None of the values below were measured. The minimum direct gap, formation energy and volume per atom of these 12 crystals that contain lead were calculated with r2SCAN in GPAW.

| crystal | structure | minimum direct gap (eV) | formation energy (eV/atom) | volume per atom (Å³) |
|---|---|---|---|---|
| SrZr2PbO6 | Cmmm | 3.53 | −3.14 | 14.0 |
| SrZr2PbO6 | Amm2 | 4.22 | −3.14 | 14.4 |
| WPbO4 | I4_1/a | 3.76 | −2.10 | 15.0 |
| SnPbCl2F2 | P4mm | 3.50 | −1.88 | 20.0 |
| CdPbS2 | I4/mcm | 0.32 | −0.60 | 22.7 |
| CdPbSe2 | I4/mcm | 0.27 | −0.57 | 25.3 |
| SnPbI2F2 | P4mm | 2.24 | −1.61 | 27.4 |
| Pb4TeSeS2 | Pmmm | 0.39 | −0.59 | 29.4 |
| Pb2TeS | P4/mmm | 0.26 | −0.50 | 31.0 |
| CdPb2Te3 | P-3m1 | 1.12 | −0.46 | 32.3 |
| CdPbSe2 | P3m1 | 1.89 | −0.58 | 33.6 |
| BaPbPBr | Pmm2 | 1.20 | −0.97 | 44.9 |

Where the volume per atom is larger, the formation energy is mostly higher too. The tendency has exceptions, among them BaPbPBr and CdPbSe2 (I4/mcm). Although the volume per atom of BaPbPBr is larger, at 44.9 Å³ against 25.3 Å³, its formation energy is lower: −0.97 eV/atom against −0.57 eV/atom. BaPbPBr tops the list for volume per atom with 44.9 Å³, while SrZr2PbO6 (Cmmm) comes last with 14.0 Å³. The 3 crystals that contain oxygen have a mean volume per atom of 14.5 Å³, the others one of 29.6 Å³.

Whether all of these crystals can be made is a question such calculations do not answer, and a few exist only on paper.